For each of 13 crystals that contain cadmium the table gives minimum optical phonon frequency, volume per atom and maximum zone-centre phonon frequency without LO shift from MACE-MPA-0+D3(BJ) calculations run in MACE.

```
crystal       structure  min. optical phonon at Γ (cm⁻¹)  volume per atom (Å³)  max. phonon at Γ, no LO shift (cm⁻¹)
HgCdTe2            P3m1                            22.17                35.150                                 137.2
MgCd2HgTe4           Cm                            20.14                34.721                                 238.0
CdHgTeSe           P3m1                            23.74                32.334                                 160.8
ZnCdTeSe            R3m                            29.04                28.673                                 176.8
CdHgSeS             R3m                            25.06                27.470                                 236.8
Zn3BeCd4Se8          Pm                            23.74                24.819                                 477.4
CdPbSeS             R3m                            61.79                24.099                                 206.0
ZnCdSeS            P3m1                            40.64                24.079                                 271.8
MgZnCd2S4          P3m1                            27.56                23.068                                 358.1
Zn2Be3Cd2Se7        R3m                            23.28                21.680                                 548.5
MgZn2CdS4            Pm                            48.48                21.516                                 346.4
Sc2CdSnO6         P-3m1                            40.63                13.215                                 656.3
CdSnO3              R32                            80.17                13.100                                 618.3
```

The largest volume per atom belongs to HgCdTe2, at 35.150 Å³, and the smallest volume per atom to CdSnO3, at 13.100 Å³. A higher maximum zone-centre phonon frequency without LO shift generally goes with a smaller volume per atom here, though not in every case. An exception: MgCd2HgTe4 has a higher maximum zone-centre phonon frequency without LO shift than ZnCdTeSe (238.0 cm⁻¹ against 176.8 cm⁻¹), yet its volume per atom is larger (34.721 Å³ against 28.673 Å³). Mean volume per atom: 32.719 Å³ for the 4 crystals that contain tellurium, 21.450 Å³ for the remaining ones. Calculations of this kind do not show whether all of these crystals can be made. Some exist only on paper.